Calculated density and volume per atom of elemental crystals

The table lists the density and volume per atom of 16 elemental crystals, all calculated with revTPSS in VASP.

```
crystal,density (g/cm³),volume per atom (Å³)
C (diamond),3.533,5.6
Co (hcp),9.411,10.4
Co (fcc),9.348,10.5
Ru (hcp),12.447,13.5
Si (I4_1/amd),3.147,14.8
Ti (P6/mmm),4.760,16.7
Au (bcc),19.140,17.1
Ta (fcc),16.404,18.3
Cd (hcp),8.902,21.0
Mg (hcp),1.784,22.6
Ge (P6_3/mmc),5.202,23.2
In (bcc),7.491,25.5
In (I4_1/amd),7.239,26.3
Sn (Pm-3m),7.076,27.9
Sb (R-3m),6.689,30.2
Sn (diamond),5.622,35.1
```

Of all entries, Au shows the highest density (19.140 g/cm³), while Mg shows the lowest (1.784 g/cm³). Across the table, the volume per atom and the density appear unrelated. A crystal's density is its mean atomic mass over its volume per atom. For masses in u and volumes in Å³, the factor 1.6605 converts this ratio to g/cm³.